Distance to the site's neighbours and substitution energy for a set of point defects in crystals that contain germanium

For 10 point defects in crystals that contain germanium, we calculated the distance to the site's neighbours and substitution energy using PBEsol as implemented in VASP 6.6.1, and the results are collected here.

```
crystal,crystal structure,defect,mean distance to neighbours (Å),substitution energy (eV)
Hf2Ge,I4/mcm,"As-doped, cell of 24 atoms",2.7683,-0.514
Nb3Ge,Pm-3n,"As-doped, cell of 32 atoms",2.8444,-0.340
Si5Ge3,P3m1,"P-doped, cell of 32 atoms",2.3669,0.266
Mg2Ge,antifluorite,"Sn-doped, cell of 48 atoms",2.8506,0.351
Si2Ge,P3m1,"As-doped, cell of 24 atoms",2.4704,0.426
TiPdGe,P-62m,"Sb-doped, cell of 27 atoms",2.6740,0.571
KAlGeO4,P31c,"Ga-doped, cell of 42 atoms",1.8311,2.319
Ge3N4,P6_3/m,"C-doped, cell of 28 atoms",1.8977,2.916
Ge2SiN4,spinel,"In-doped, cell of 28 atoms",2.1471,2.942
Si5GeN8,R-3m,"C-doped, cell of 28 atoms",1.9310,3.964
```

Crystals with a larger distance to the site's neighbours tend to have a lower substitution energy. The trend does not hold for Sn-doped Mg2Ge and As-doped Hf2Ge. Although Sn-doped Mg2Ge has the larger distance to the site's neighbours (2.8506 Å versus 2.7683 Å), its substitution energy of 0.351 eV is higher than the -0.514 eV of As-doped Hf2Ge. In this set, the distance to the site's neighbours spans 1.8311 Å (Ga-doped KAlGeO4) to 2.8506 Å (Sn-doped Mg2Ge).

The defects are neutral, and their energies refer to atoms exchanged with the pure elements.